The table lists the longitudinal speed of sound, Debye temperature and formation energy of 13 crystals that contain oxygen, as calculated with MACE-MPA-0 in MACE.

| crystal | longitudinal speed of sound (km/s) | elastic Debye temperature (K) | formation energy (eV/atom) |
|---|---|---|---|
| Ti2SnPb3O9 (Cm) | 4.153 | 309.47 | -2.1652 |
| Na4MgZnSi2O8 (P1) | 6.421 | 492.07 | -2.4380 |
| Ba2SnPbO6 (Fm-3m) | 5.306 | 398.97 | -2.0743 |
| KLaZr2O6 (Pmm2) | 6.451 | 470.55 | -3.3054 |
| LaSmCuO4 (I4mm) | 5.388 | 389.23 | -2.7817 |
| YScO3 (P6_3/mmc) | 7.195 | 530.50 | -3.6791 |
| ZrSi2GeO8 (Pm) | 9.098 | 811.95 | -2.5967 |
| TiAlGa2O6 (R3) | 7.490 | 609.00 | -2.4988 |
| Ca2TiPbO6 (P4/mmm) | 6.661 | 496.02 | -2.3813 |
| Lu2GaInO6 (P-6m2) | 5.561 | 408.90 | -2.8370 |
| ScGaIn6O12 (R3) | 6.071 | 446.84 | -1.9793 |
| YNbO4 (P2/c) | 6.446 | 476.67 | -3.2659 |
| CaMgTi4O8 (Amm2) | 8.079 | 613.25 | -3.0186 |

The longitudinal speed of sound is mostly higher where the Debye temperature is higher. Against this trend, the longitudinal speed of sound of Na4MgZnSi2O8 (6.421 km/s) is lower than that of KLaZr2O6 (6.451 km/s), even though the Debye temperature of Na4MgZnSi2O8 (492.07 K) is higher than that of KLaZr2O6 (470.55 K). The 3 crystals that contain lead have a mean Debye temperature of 401.49 K, the others one of 524.90 K. Of all entries, the Debye temperature is highest for ZrSi2GeO8 (811.95 K) and lowest for Ti2SnPb3O9 (309.47 K).